For 10 crystals that contain boron, the band gaps were calculated with PBE0, using the unnamed plane-wave code, and the results are collected in the following table. The calculations were performed on structures previously relaxed with PBE. The column of mean atomic masses was derived from the formulas, not from the calculations.

| crystal | band gap (eV) | mean atomic mass (u) |
|---|---|---|
| Sc3BN4 (R-3m) | 1.751 | 25 |
| Al3In2BN6 (Cm) | 3.467 | 34 |
| Al3Ga2BN6 (Cm) | 5.290 | 26 |
| AlBN2 (P-4m2) | 5.108 | 16 |
| BAs (zinc blende) | 2.531 | 43 |
| Sc2Al3BN6 (Cm) | 4.641 | 22 |
| Y2Al3BN6 (Cm) | 4.004 | 29 |
| BN (zinc blende) | 6.540 | 12 |
| AlIn2BN4 (Cm) | 2.355 | 40 |
| AlB3N4 (P-43m) | 5.680 | 14 |

Crystals with a higher mean atomic mass are generally found to have a smaller band gap, although the trend is not followed in every case. If Al3In2BN6 is compared with Sc3BN4, the tendency is seen to be reversed. The mean atomic mass of Al3In2BN6 (34 u) is higher than that of Sc3BN4 (25 u), whereas its band gap (3.467 eV) is larger than that of Sc3BN4 (1.751 eV). The same is observed for Al3Ga2BN6 relative to Sc2Al3BN6: with 26 u against 22 u, the mean atomic mass of Al3Ga2BN6 is higher, and yet its band gap is larger, at 5.290 eV compared with 4.641 eV.